### Band gap, formation energy and mean nearest-neighbour distance in crystals that contain germanium, calculated values

We tabulate the band gap, formation energy and mean nearest-neighbour distance for 12 crystals that contain germanium. Every entry was calculated. The method is vdW-DF-cx, and the program is VASP.

| crystal | structure | band gap (eV) | formation energy (eV/atom) | mean nearest-neighbour distance (Å) |
|---|---|---|---|---|
| Ti2SiGe | Pmmm | 0.0 | -0.55 | 2.62 |
| NiPdGe2 | P2_1/m | 0.0 | -0.41 | 2.40 |
| NiPdGe2 | Pmn2_1 | 0.0 | -0.41 | 2.41 |
| NiGe | Pnma | 0.0 | -0.36 | 2.34 |
| SiGe5N8 | R-3m | 2.1 | -0.28 | 1.93 |
| GeSb2Se4 | R3m | 0.2 | -0.26 | 2.78 |
| Si3Ge5Sn2 | Imm2 | 0.1 | 0.06 | 2.46 |
| Si5Ge6Sn | Cm | 0.2 | 0.06 | 2.43 |
| ZrSi5Ge6 | Cm | 0.0 | 0.09 | 2.43 |
| HfSi5Ge6 | Cm | 0.0 | 0.12 | 2.43 |
| Si5Ge6Pb | Cm | 0.0 | 0.12 | 2.43 |
| Ge3C | P-4m2 | 0.0 | 0.51 | 2.17 |

The largest mean nearest-neighbour distance belongs to GeSb2Se4, with 2.78 Å. The smallest belongs to SiGe5N8, with 1.93 Å. The band gap and the mean nearest-neighbour distance seem unrelated in this set.